# Point defects in crystals that contain sulfur: calculated maximum atomic spin moment and gap between filled and empty levels

Calculated values of the maximum atomic spin moment and gap between filled and empty levels for 11 point defects in crystals that contain sulfur are summarized below. The calculations used HSE06 as implemented in VASP 6.6.1. All structures used here were relaxed beforehand with PBE.

```
crystal      crystal structure                                               defect  max. spin moment of an atom (μB)  gap between filled and empty levels (eV)
KBiS2                     R-3m                           Cl-doped, cell of 28 atoms                               0.1                                     0.000
GaS                          –                  Ga vacancy, sheet, cell of 35 atoms                               0.2                                     0.234
Ga2Te2S                     Cc  Ga vacancy (next to 1 S and 3 Te), cell of 39 atoms                               0.2                                     0.337
NaS                   P6_3/mmc                            P-doped, cell of 32 atoms                               0.3                                     0.000
HfS2                         –                                      7.14% Sb, sheet                               0.3                                     0.000
Hf3TeS5                      –                    Bi-doped, sheet, cell of 36 atoms                               0.3                                     0.453
GeSeS                       Cc                                               25% Ga                               0.3                                     0.702
Ba4In2Te2S5             P4/mbm                         In vacancy, cell of 25 atoms                               0.4                                     0.680
SrS                  rock salt                            N-doped, cell of 32 atoms                               0.6                                     2.065
WMoS4                        –                    In-doped, sheet, cell of 36 atoms                               0.6                                     0.991
ZnS                   wurtzite                                             5.56% Fe                               3.5                                     3.202
```

Crystals with a larger maximum atomic spin moment tend to have a larger gap between filled and empty levels as well, although the trend is not strict. Compared with the Ga vacancy in Ga2Te2S, P-doped NaS has a larger maximum atomic spin moment (0.3 μB versus 0.2 μB) but a gap between filled and empty levels that is smaller (0.000 eV versus 0.337 eV), contrary to the general tendency.